Values of electron affinity, ionisation energy and band gap were calculated for 6 sheets that contain selenium using HSE03 in VASP and are tabulated here. Geometries come from a prior relaxation with rev-vdW-DF2.

```
crystal           form  electron affinity (eV)  ionisation energy (eV)  band gap (eV)
ZrSn2Se6      2 layers                    5.59                     6.3          0.692
Ge2TeSe   single layer                    3.59                     4.4          0.798
Sn2TeSe   single layer                    3.55                     4.1          0.578
Sn2SeS        2 layers                    3.49                     4.6          1.106
GeSe          2 layers                    3.44                     4.8          1.318
Pb2TeSe   single layer                    3.39                     4.6          1.199
```

Ranked by electron affinity, the crystals largely fall in the reverse order in band gap, but the match is not exact. ZrSn2Se6 is an exception to this: its electron affinity is larger than that of Sn2TeSe (5.59 eV against 3.55 eV), yet its band gap is larger (0.692 eV against 0.578 eV). For Sn2TeSe and Sn2SeS, the electron affinity hardly differs (3.55 eV against 3.49 eV), whereas the band gap differs markedly (0.578 eV against 1.106 eV). Splitting the table, the 3 crystals that contain tin give a mean band gap of 0.792 eV and the others a mean of 1.105 eV.